A table of elastic constant C11 and mean nearest-neighbour distance for crystals of three elements

We begin with a table of 8 crystals of three elements. It shows the elastic constant C11 and mean nearest-neighbour distance of each crystal, calculated in SevenNet with SevenNet-0.

```
crystal   structure  C11 (GPa)  mean nearest-neighbour distance (Å)
Be4CdS5       I-4m2        139                                2.165
CoPd3Si8      Pm-3m        154                                2.361
CoCu6Ag      P4/mmm        156                                2.541
ScAgS2         P3m1         89                                2.533
Hf4CN2       I4/mmm        395                                2.250
NbAlCo2      P4/mmm        270                                2.585
MgHgS2         R-3m         49                                2.407
CaMnS2          R3m         62                                2.490
```

The mean nearest-neighbour distance does not follow the elastic constant C11 in any clear way here. Among these crystals, the mean nearest-neighbour distance is largest for NbAlCo2 and smallest for Be4CdS5, with values of 2.585 Å and 2.165 Å respectively.